Each row gives band gap, mean nearest-neighbour distance and formation energy for one of 9 crystals of space group P2/m that contain germanium. The numbers were calculated with r2SCAN, using VASP.

| crystal | band gap (eV) | mean nearest-neighbour distance (Å) | formation energy (eV/atom) |
|---|---|---|---|
| Mg4GeSnO8 | 3.93 | 1.977 | -2.52 |
| HfGe4SnO8 | 1.87 | 1.989 | -1.85 |
| Cd4SiGeO8 | 1.38 | 1.979 | -1.70 |
| W2Si3Ge | 0.00 | 2.587 | -0.18 |
| GeSnSb4Se8 | 0.00 | 2.636 | -0.06 |
| Ti2NbSi2Ge | 0.00 | 2.576 | -0.46 |
| GeSnSb4Te8 | 0.00 | 2.950 | 0.00 |
| Ge3TeSe2 | 0.00 | 2.846 | -0.07 |
| Mg2ZnGe3S6 | 0.00 | 2.623 | -0.72 |

A larger mean nearest-neighbour distance mostly goes with a higher formation energy here. An example against the trend: HfGe4SnO8 has a mean nearest-neighbour distance of 1.989 Å, Cd4SiGeO8 one of 1.979 Å. The formation energy of HfGe4SnO8 is -1.85 eV/atom, which is lower than -1.70 eV/atom for Cd4SiGeO8. Of all entries, GeSnSb4Te8 has the largest mean nearest-neighbour distance, 2.950 Å. Mg4GeSnO8 has the smallest one, 1.977 Å.